# Distance to the site's neighbours, density of states near the Fermi level and change in volume per atom of point defects in crystals that contain aluminium

Let's look at 6 point defects in crystals that contain aluminium. We use GPAW with MS2 to calculate their distance to the site's neighbours, density of states near the Fermi level and change in volume per atom, and the table sums them up.

| crystal | crystal structure | defect | mean distance to neighbours (Å) | DOS within 0.4 eV of the Fermi level (states/eV per atom) | change in volume (%) |
|---|---|---|---|---|---|
| CaAl2Si2 | P-3m1 | 25% Ga | 2.612 | 0.184 | 1.488 |
| CeAl2 | cubic Laves | 25% Pb | 2.950 | 1.753 | 9.616 |
| TiAl3CuPt | Amm2 | 25% Zn | 2.753 | 0.462 | 0.699 |
| TiAlNiRu | P4mm | 25% Sc | 2.804 | 0.346 | 1.841 |
| Al2GaAs3 | Immm | 25% Si | 2.554 | 0.368 | -0.788 |
| Al2Cu | I4/mcm | 25% Nb | 2.690 | 0.404 | 7.557 |

Distance to the site's neighbours and change in volume per atom tend to move together here: a larger distance to the site's neighbours usually comes with a larger change in volume per atom. One exception shows up with TiAl3CuPt with 25% Zn and CaAl2Si2 with 25% Ga: TiAl3CuPt with 25% Zn has the larger distance to the site's neighbours (2.753 Å against 2.612 Å), and still its change in volume per atom is smaller, 0.699 % against 1.488 %. Of all these crystals, Al2GaAs3 with 25% Si shows the smallest change in volume per atom at -0.788 %, while CeAl2 with 25% Pb reaches 9.616 %, the largest change in volume per atom here.